**Computed band gaps of selected crystals that contain rubidium**

Here we collect calculated band gaps for 11 crystals that contain rubidium. The calculations used AM05 and were run in VASP 6.6.1. All structures used here were first relaxed with r2SCAN. The mean atomic mass is included for reference. It is fixed by the formula, not computed.

| crystal | structure | band gap (eV) | mean atomic mass (u) |
|---|---|---|---|
| Rb2KAlF6 | Fm-3m | 6.8 | 35.1 |
| RbKCa2F6 | Fm-3m | 6.5 | 31.9 |
| Rb2KInF6 | Fm-3m | 5.5 | 43.9 |
| Rb2KAsF6 | Fm-3m | 4.6 | 39.9 |
| Rb2IBrO6 | R3m | 3.4 | 47.4 |
| RbKNb2O6 | R3m | 2.5 | 40.6 |
| Rb3W2Cl9 | P6_3/mmc | 1.2 | 67.4 |
| Rb3Mo2Cl9 | P6_3/mmc | 0.6 | 54.8 |
| RbCo2As2 | I4/mmm | 0.0 | 70.6 |
| CsRbAg2F6 | I422 | 0.0 | 54.8 |
| RbAgF3 | I4/mcm | 0.0 | 50.1 |

Crystals with a higher mean atomic mass mostly have a smaller band gap, though this is a tendency and not a strict rule. Compare Rb3W2Cl9 with RbAgF3. Although Rb3W2Cl9 has the higher mean atomic mass (67.4 u versus 50.1 u), its band gap of 1.2 eV is larger than the 0.0 eV of RbAgF3. Of the crystals in the table, 5 contain potassium. Their mean band gap is 5.2 eV, while the others average 0.9 eV.

One should expect band gaps from AM05 to be smaller than measured band gaps.